Computed defect formation energy and outward shift of the neighbours for point defects in crystals that contain sodium

For 8 point defects in crystals that contain sodium, the table reports the defect formation energy and outward shift of the neighbours as calculated with PBEsol in VASP 6.6.1.

| crystal | crystal structure | defect | defect formation energy (eV) | mean outward shift of neighbours (Å) |
|---|---|---|---|---|
| Na2AlCoO4 | C2/m | O vacancy (next to 2 Al and 1 Co), cell of 31 atoms | 5.2 | 0.02 |
| K4Na4AsPCl2 | Pm | Cl vacancy (site 2 of 2), cell of 23 atoms | 4.0 | 0.05 |
| NaSbO2 | C2/c | O vacancy, cell of 31 atoms | 3.7 | −0.06 |
| Na2Be3S4 | P-6m2 | Na vacancy (12-fold site), cell of 26 atoms | 2.7 | −0.02 |
| NaSbTeSe | R3m | Se-on-Na antisite, cell of 28 atoms | 2.5 | −0.08 |
| NaSrAs | P-62m | Na vacancy, cell of 26 atoms | 1.6 | −0.04 |
| NaMg4Sc | F-43m | Mg-on-Sc antisite, cell of 24 atoms | −0.4 | 0.02 |
| Na2NiO2 | P-3m1 | Na-on-Ni antisite, cell of 35 atoms | −0.9 | 0.23 |

The table places the Na-on-Ni antisite in Na2NiO2 at the top in outward shift of the neighbours with 0.23 Å and the Se-on-Na antisite in NaSbTeSe at the bottom with −0.08 Å. Knowing the outward shift of the neighbours of a crystal here says little about its defect formation energy.